Table below has 9 point defects in crystals that contain magnesium. Columns: maximum shift of a host atom and defect formation energy. All values calculated with PET-OMAD-S in UPET.

```
crystal,crystal structure,defect,max. shift of a host atom (Å),defect formation energy (eV)
Mg3Sn,P6_3/mmc,"Mg interstitial, cell of 25 atoms",0.8,1.79
MgTi2O4,spinel,"Ti vacancy, cell of 27 atoms",0.3,1.82
MgIn7,Fm-3m,"In vacancy (next to 10 In and 2 Mg), cell of 31 atoms",0.1,0.37
Mg4TeSe3,P3m1,"Te vacancy, cell of 31 atoms",1.0,2.85
Mg3Cu5,C222,"Mg vacancy (next to 8 Cu and 4 Mg), cell of 31 atoms",0.3,0.77
Mg3Sb2,P-3m1,"Sb vacancy, −1.5% biaxial strain in the (0001) plane, cell of 44 atoms",0.5,0.83
MgCd4Te4Se,Cm,"Kr interstitial, cell of 31 atoms",1.8,2.53
MgIn3Pt2,R3m,"B interstitial, cell of 25 atoms",0.6,2.08
MgZn2CdS4,Pm,"Mg-on-Zn antisite (site 1 of 2), cell of 32 atoms",0.1,-1.17
```

Largest value of defect formation energy is for the Te vacancy in Mg4TeSe3 (2.85 eV). Smallest is for the Mg-on-Zn antisite in MgZn2CdS4 (-1.17 eV). Most crystals here follow one pattern. The larger the maximum shift of a host atom, the higher the defect formation energy. A few break it. One case that does not fit: the Sb vacancy in Mg3Sb2 against the Ti vacancy in MgTi2O4. The maximum shift of a host atom of the Sb vacancy in Mg3Sb2 is larger (0.5 Å against 0.3 Å). Its defect formation energy is lower (0.83 eV against 1.82 eV). All defects here are neutral. Energies refer to exchange of atoms with the pure elements.